**Calculated band gaps of crystals that contain tellurium**

The following values of the band gaps refer to 14 crystals that contain tellurium and were obtained from PBE+D3(BJ) calculations performed with ABINIT 10.8.3. The crystal structures had been relaxed with PBEsol before these calculations were performed. The mean atomic mass is included for reference. It is derived from the composition, not calculated.

<table>
<tr><th>crystal</th><th>structure</th><th>mean atomic mass (u)</th><th>band gap (eV)</th></tr>
<tr><td>HgTe</td><td>P3_221</td><td>164</td><td>0.34</td></tr>
<tr><td>HgCdTe2</td><td>P3m1</td><td>142</td><td>0.00</td></tr>
<tr><td>Cd2HgTe2Se</td><td>P3m1</td><td>127</td><td>0.00</td></tr>
<tr><td>CdTe</td><td>P6_3mc</td><td>120</td><td>0.81</td></tr>
<tr><td>CdTe</td><td>P6_222</td><td>120</td><td>0.18</td></tr>
<tr><td>MgCd5Te6</td><td>P3m1</td><td>113</td><td>0.97</td></tr>
<tr><td>Zn2HgTe2Se</td><td>P3m1</td><td>111</td><td>0.00</td></tr>
<tr><td>MgCd2Te3</td><td>I-4m2</td><td>105</td><td>1.27</td></tr>
<tr><td>Mg2HgTe2Se</td><td>P3m1</td><td>97</td><td>0.71</td></tr>
<tr><td>ZnTe</td><td>P6_3mc</td><td>96</td><td>1.40</td></tr>
<tr><td>ZnTe</td><td>P6_222</td><td>96</td><td>0.52</td></tr>
<tr><td>Cd4TeS3</td><td>P-43m</td><td>84</td><td>0.74</td></tr>
<tr><td>KAlTe2</td><td>I4/mcm</td><td>80</td><td>1.66</td></tr>
<tr><td>MgTe</td><td>P6_3mc</td><td>76</td><td>2.50</td></tr>
</table>

Averaged over the 5 crystals that contain mercury, the band gap is 0.21 eV. For the others it is 1.12 eV. The band gap and the mean atomic mass tend to move in opposite directions: where the band gap is larger, the mean atomic mass is mostly lower. MgCd5Te6 and ZnTe (P6_222) illustrate that the relation is not strict: MgCd5Te6 has the larger band gap of the two (0.97 eV against 0.52 eV), yet the higher mean atomic mass (113 u against 96 u). Whether each of these crystals can actually be synthesized is not shown by such calculations. Some are known only as hypothetical structures.